## Computed volume per atom, minimum direct gap and formation energy for a set of crystals that contain nitrogen

The table below lists the volume per atom, minimum direct gap and formation energy of 17 crystals that contain nitrogen, calculated with r2SCAN+D3(BJ) in the unnamed plane-wave code.

```
crystal        structure  volume per atom (Å³)  minimum direct gap (eV)  formation energy (eV/atom)
AlBPN              P-6m2                 15.61                     0.98                       -0.55
TeH4CN2           P2_1/c                 14.34                     3.64                       -0.10
Y3Sc4N7             C2/m                 12.68                     0.99                       -2.12
ZnH10C10I4N2      P2_1/c                 15.82                     1.39                       -0.24
La4S3N2             Pnnm                 23.30                     1.94                       -2.29
MgZn2N2            P-3m1                 10.69                     0.78                       -0.37
H3Se2C4NO            P-1                 13.06                     0.88                       -0.10
NaScZn4N4           P2/m                 11.16                     1.30                       -0.49
Al3PN2              Amm2                 18.12                     1.09                       -0.35
Sc4In3N7            C2/m                 11.78                     1.30                       -1.28
MgMoN2          P6_3/mmc                  9.53                     1.79                       -1.13
B2PN                Amm2                 12.53                     1.39                       -0.27
NiH12C12N2Cl4        P-1                 11.11                     0.77                       -0.25
AlN                  R3m                 10.33                     4.94                       -1.66
PdH12C12N2Cl4        P-1                 11.39                     1.43                       -0.24
HC4NCl               P-1                 12.51                     1.74                        0.07
Mg3N2               R-3c                 11.76                     1.91                       -0.93
```

A comparison of the minimum direct gap with the formation energy reveals no clear trend for the crystals listed. The minimum direct gap of La4S3N2 (1.94 eV) is close to that of Mg3N2 (1.91 eV), whereas the formation energy is clearly different, -2.29 eV/atom against -0.93 eV/atom. The minimum direct gap ranges from 0.77 eV for NiH12C12N2Cl4 to 4.94 eV for AlN.

The present calculations give no indication of whether every crystal considered can be synthesised. Some exist only as hypothetical structures.